CP2K calculations at the PBE level supplied the density of states near the Fermi level and work function of the 10 films with (11-20) faces collected here. The structures themselves come from an earlier relaxation with PBEsol.

| crystal | crystal structure | film | DOS within 0.2 eV of the Fermi level (states/eV per atom) | work function (eV) |
|---|---|---|---|---|
| HfMoN2(11-20) | P-6m2 | 9.0 Å | 0.546 | 2.800 |
| ZrHf(11-20) | WC type | 4.8 Å | 1.267 | 3.293 |
| CaGe2(11-20) | P6_3mc | 6.0 Å | 0.418 | 3.482 |
| ScTaC2(11-20) | R-3m | 6.3 Å | 0.189 | 3.533 |
| TaNbCN(11-20) | R3m | 6.3 Å | 0.552 | 3.959 |
| TiMoN2(11-20) | P-6m2 | 8.5 Å | 0.518 | 4.026 |
| TiCrSb2(11-20) | P-3m1 | 8.1 Å | 0.607 | 4.281 |
| Si2GeC(11-20) | P3m1 | 8.6 Å | 0.190 | 4.548 |
| CoNiSbAs(11-20) | P3m1 | 5.6 Å | 0.647 | 4.625 |
| WMoB4(11-20) | R3m | 7.5 Å | 0.440 | 4.954 |

Knowing the work function of a crystal here says little about its density of states near the Fermi level. Those that contain carbon, 3 in all, reach a mean density of states near the Fermi level of 0.310 states/eV per atom, while the remaining crystals average 0.635 states/eV per atom.